# Data brief on crystals of space group P4/nmm: elastic constant C12, formation energy, elastic constant C11 and Debye temperature

For 8 crystals of space group P4/nmm, I give the elastic constant C12, formation energy, elastic constant C11 and Debye temperature below. These are calculated values, obtained with PET-MAD-S 1.6 as implemented in UPET.

```
crystal   C12 (GPa)  formation energy (eV/atom)  C11 (GPa)  elastic Debye temperature (K)
ZrHfN2        191.5                      -1.949        384                         517.81
RuWN          238.1                      -0.080        643                         427.37
ThCu2Si2       75.6                      -0.538        186                         295.78
ThNCl          62.0                      -2.481        165                         292.25
BaScGeF        21.0                      -2.094         93                         256.09
BaClF          23.1                      -3.667         77                         243.29
NaAgSe         17.4                      -0.750         66                         211.83
CaCdBiF        23.6                      -1.762         97                         200.78
```

On the whole, the elastic constant C12 follows the elastic constant C11: a higher elastic constant C11 mostly comes with a higher elastic constant C12. Compare BaScGeF with BaClF: BaScGeF has the higher elastic constant C11 (93 GPa versus 77 GPa), but an elastic constant C12 (21.0 GPa) that is lower than that of BaClF (23.1 GPa).